## Mean nearest-neighbour distance and minimum direct gap for a set of crystals of three elements

The table lists the mean nearest-neighbour distance and minimum direct gap of 14 crystals of three elements. All values were calculated with WC in GPAW 26.7.0.

```
crystal,structure,mean nearest-neighbour distance (Å),minimum direct gap (eV)
BaSiF6,R-3m,1.845,7.66
ZnCdSe2,P-4m2,2.497,0.70
CaCO3,R-3c,1.503,5.16
AlAgS2,I-42d,2.327,1.78
Al4GaP5,Imm2,2.369,1.50
KInSe2,P-4m2,2.739,0.96
SrBrF,P4/nmm,2.729,5.05
BaLiF3,cubic perovskite,2.155,6.56
LuGaO3,R-3c,2.016,3.47
AlIn2As3,P3m1,2.540,0.15
GaPO4,I-4,1.604,4.79
AlGa2P3,I-4m2,2.370,1.71
BaTiO3,P4mm,2.093,2.18
AgGaS2,P3m1,2.431,1.06
```

Where the mean nearest-neighbour distance was larger, the minimum direct gap was mostly smaller. Not every pair followed it. SrBrF had a larger mean nearest-neighbour distance than Al4GaP5 (2.729 Å against 2.369 Å), but a minimum direct gap of 5.05 eV, which was larger than the 1.50 eV of Al4GaP5. Of all entries, KInSe2 had the largest mean nearest-neighbour distance, at 2.739 Å, and CaCO3 the smallest, at 1.503 Å. The mean nearest-neighbour distance was about the same for KInSe2 (2.739 Å) and SrBrF (2.729 Å), while the minimum direct gap was not: 0.96 eV for KInSe2, 5.05 eV for SrBrF.